# Calculated minimum direct gaps of crystals that contain tellurium

For 13 crystals that contain tellurium, the minimum direct gaps were calculated with PBE0@PBE, using GPAW, and are collected in the table below. All crystal structures had first been relaxed with r2SCAN+D3(BJ), and the calculations start from these. The mean atomic mass is not a result of the calculations. It follows directly from the chemical formula.

```
crystal	mean atomic mass (u)	minimum direct gap (eV)
InSbTe2Se (R3m)	114.2	0.96
Ga4TeSe3 (Cm)	80.4	2.01
In2TeSe (R3m)	109.1	1.04
Bi2As4Te8Se (Cm)	121.2	1.19
Ga5InTe6 (Cm)	102.4	1.80
BiSb3Te3Se3 (Cm)	119.4	0.78
GaIn3TeSe3 (Pm)	97.3	1.52
Mo4Te3SeS4 (Pm)	81.2	2.27
Bi2Sb4Te3Se6 (C2/m)	117.4	1.27
Ga8Te3Se3S2 (Pm)	77.6	2.04
Al8Te3Se3S2 (Pm)	56.2	2.24
Ga4TeSe3 (P2/m)	80.4	2.08
In8Te3Se3S2 (Pm)	100.1	1.57
```

Crystals with a higher mean atomic mass tend to have a smaller minimum direct gap, though not without exception. Not every pair follows the tendency. Mo4Te3SeS4 has the higher mean atomic mass (81.2 u, compared with 77.6 u for Ga8Te3Se3S2), yet its minimum direct gap is larger (2.27 eV, compared with 2.04 eV).